The table below lists the ionisation energy, electron affinity, band gap and surface energy of 8 films that contain zinc. I calculated all values with PBEsol+D3 in SIESTA.

| crystal | crystal structure | film | ionisation energy (eV) | electron affinity (eV) | band gap (eV) | surface energy (J/m²) |
|---|---|---|---|---|---|---|
| ZnHg2Te3(010) | Imm2 | 13.8 Å | 5.08 | 4.177 | 0.901 | 0.3 |
| K2Zn6O7(100) | P4_2/mnm | 10.8 Å | 5.16 | 3.937 | 1.224 | 1.1 |
| Zn3Te2Se(11-20) | P3m1 | 8.5 Å | 5.43 | 3.488 | 1.941 | 0.5 |
| MgZnSe2(11-20) | R3m | 6.1 Å | 5.72 | 3.259 | 2.463 | 0.7 |
| Zn2CdO3(110) | Cmc2_1 | 10.1 Å | 5.78 | 4.866 | 0.917 | 1.4 |
| ZnO(110) | zinc blende | 8.1 Å | 5.82 | 4.358 | 1.465 | 1.6 |
| ZnS(110) | zinc blende | 9.6 Å | 6.14 | 3.420 | 2.716 | 0.8 |
| ZnF2(110) | rutile | 10.2 Å | 7.95 | 4.566 | 3.382 | 0.9 |

The largest band gap in the table belongs to ZnF2(110) (3.382 eV), the smallest to ZnHg2Te3(010) (0.901 eV). On the whole, band gap rises with ionisation energy in this table, though not in every case. Among the exceptions I count Zn2CdO3(110) and Zn3Te2Se(11-20). Here the crystal with the higher ionisation energy, Zn2CdO3(110) (5.78 eV against 5.43 eV), has the smaller band gap (0.917 eV against 1.941 eV). ZnO(110) and MgZnSe2(11-20) do not follow the tendency either: ZnO(110) has the higher ionisation energy (5.82 eV against 5.72 eV), yet its band gap is smaller (1.465 eV against 2.463 eV). Compare MgZnSe2(11-20) and ZnO(110): almost equal in ionisation energy, at 5.72 eV and 5.82 eV, yet far apart in band gap, at 2.463 eV and 1.465 eV. A mean band gap of 1.202 eV holds for the 3 crystals that contain oxygen, and one of 2.281 eV for all others.